**Table of maximum atomic spin moment, density of states near the Fermi level and Fermi velocity for crystals with the rock-salt structure**

The following table gives maximum atomic spin moment, density of states near the Fermi level and Fermi velocity for 8 crystals with the rock-salt structure, as calculated by Quantum ESPRESSO at the PBEsol level.

```
crystal  max. spin moment of an atom (μB)  DOS within 0.2 eV of the Fermi level (states/eV per atom)  mean Fermi velocity (×10⁵ m/s)
VS                                    1.3                                                        1.4                            3.07
FeAs                                  2.2                                                        1.5                            2.99
VSe                                   2.3                                                        1.6                            2.06
MnN                                   2.4                                                        0.6                            5.17
FeTe                                  2.7                                                        2.2                            2.25
FeO                                   3.4                                                        0.6                            3.27
CrTe                                  3.7                                                        0.5                            6.86
MnTe                                  4.0                                                        0.7                            5.46
```

Density of states near the Fermi level and Fermi velocity tend to move in opposite directions across the table. MnTe and FeO do not follow this tendency. The density of states near the Fermi level of MnTe is higher (0.7 states/eV per atom vs. 0.6 states/eV per atom), yet its Fermi velocity is higher than that of FeO (5.46 ×10⁵ m/s vs. 3.27 ×10⁵ m/s).